# Formation energy, density and lattice parameter a of crystals with the Heusler structure that contain palladium

Calculations with PET-OMAD-S, run in UPET, provide the formation energy, density and lattice parameter a of the 7 crystals with the Heusler structure that contain palladium listed below.

| crystal | formation energy (eV/atom) | density (g/cm³) | a (Å) |
|---|---|---|---|
| HfAlPd2 | -0.83 | 10.84 | 6.353 |
| ZrAlPd2 | -0.82 | 8.46 | 6.383 |
| TiAlPd2 | -0.77 | 8.10 | 6.178 |
| TiZnPd2 | -0.60 | 9.37 | 6.137 |
| ZnAl2Pd | -0.35 | 6.49 | 6.135 |
| TiPd2Ir | -0.24 | 12.77 | 6.176 |
| ZnCu2Pd | -0.18 | 9.80 | 5.873 |

A higher formation energy is usually accompanied by a smaller lattice parameter a in this table. Not every pair follows the trend. ZrAlPd2, whose formation energy is higher than that of HfAlPd2 (-0.82 eV/atom versus -0.83 eV/atom), has a lattice parameter a of 6.383 Å, which is larger than the 6.353 Å found for HfAlPd2. No monotonic trend in the lattice parameter a appears down the group in the series TiAlPd2 6.178 Å, ZrAlPd2 6.383 Å, HfAlPd2 6.353 Å.